Calculated defect formation energy and maximum shift of a host atom of point defects in crystals that contain arsenic

We calculated the defect formation energy and maximum shift of a host atom for 11 point defects in crystals that contain arsenic with PET-OMat-S in UPET, and the results are listed below.

| crystal | crystal structure | defect | defect formation energy (eV) | max. shift of a host atom (Å) |
|---|---|---|---|---|
| Al3InAs3N | Cm | Al vacancy (site 1 of 2), cell of 31 atoms | 3.6 | 0.42 |
| Al6GaAs7 | R3m | Ga-on-Al antisite (site 2 of 6), cell of 42 atoms | 0.3 | 0.01 |
| Ga2In2SbAs3 | Cm | Sb-on-As antisite (site 2 of 3), cell of 32 atoms | 0.4 | 0.13 |
| ZnSiAs2 | I2_12_12_1 | Zn vacancy, −1% biaxial strain in the (100) plane, cell of 31 atoms | 1.7 | 0.32 |
| Al2GaAs3 | P3m1 | As-on-Al antisite (site 2 of 2), cell of 24 atoms | 2.1 | 0.14 |
| Tl3AsSe3 | R3m | Se-on-As antisite, cell of 28 atoms | 1.0 | 0.08 |
| GaAlAs2 | R3m | Al-on-Ga antisite, cell of 28 atoms | −0.3 | 0.01 |
| Al2In3As3P2 | R3m | Al vacancy (site 2 of 2), cell of 29 atoms | 3.9 | 0.31 |
| Al2InAs2P | P3m1 | P-on-As antisite (next to 4 Al), cell of 54 atoms | −0.2 | 0.07 |
| Al2InAs3 | P3m1 | In interstitial, cell of 55 atoms | 2.9 | 0.33 |
| Ga2In3Sb2As3 | R3m | H interstitial, cell of 31 atoms | 0.6 | 0.53 |

Crystals with a larger maximum shift of a host atom mostly have a higher defect formation energy as well. Here is one case that does not fit: the maximum shift of a host atom is 0.53 Å for the H interstitial in Ga2In3Sb2As3 and 0.31 Å for the Al vacancy in Al2In3As3P2, while the defect formation energy is 0.6 eV for the H interstitial in Ga2In3Sb2As3 and 3.9 eV for the Al vacancy in Al2In3As3P2, so the H interstitial in Ga2In3Sb2As3 has the lower defect formation energy of the two. The crystals that contain indium, 6 in all, have a mean maximum shift of a host atom of 0.30 Å, while the other crystals have a mean of 0.11 Å.